C-axis Drude plasma energy and elastic constant C33 computed for crystals that contain boron

For 8 crystals that contain boron I have put together the c-axis Drude plasma energy and elastic constant C33 below. None of these numbers are measured. They come from PBEsol calculations run in VASP 6.6.1.

| crystal | c-axis Drude plasma energy (eV) | C33 (GPa) |
|---|---|---|
| ZrTaB2 (P4/mmm) | 6.35 | 492.5 |
| HfB2 (P6/mmm) | 4.60 | 478.2 |
| TiB2 (P6/mmm) | 3.39 | 473.8 |
| ZrB2 (P6/mmm) | 4.29 | 453.7 |
| ZrVB2 (P4/mmm) | 5.93 | 448.6 |
| YB2 (P6/mmm) | 4.83 | 349.3 |
| LaNi2B2C (I4/mmm) | 3.96 | 255.9 |
| LaAg3B2 (P6/mmm) | 6.25 | 171.9 |

Of the crystals in the table, ZrTaB2 has the highest elastic constant C33 (492.5 GPa) and LaAg3B2 the lowest elastic constant C33 (171.9 GPa). I could not find any clear connection between the elastic constant C33 and the c-axis Drude plasma energy in these crystals. Do not expect a simple trend in TiB2 473.8 GPa, ZrB2 453.7 GPa, HfB2 478.2 GPa: a single element moves down its group, but the elastic constant C33 neither rises nor falls throughout. Although HfB2 and TiB2 hardly differ in elastic constant C33 (478.2 GPa, 473.8 GPa), they differ clearly in c-axis Drude plasma energy (4.60 eV, 3.39 eV).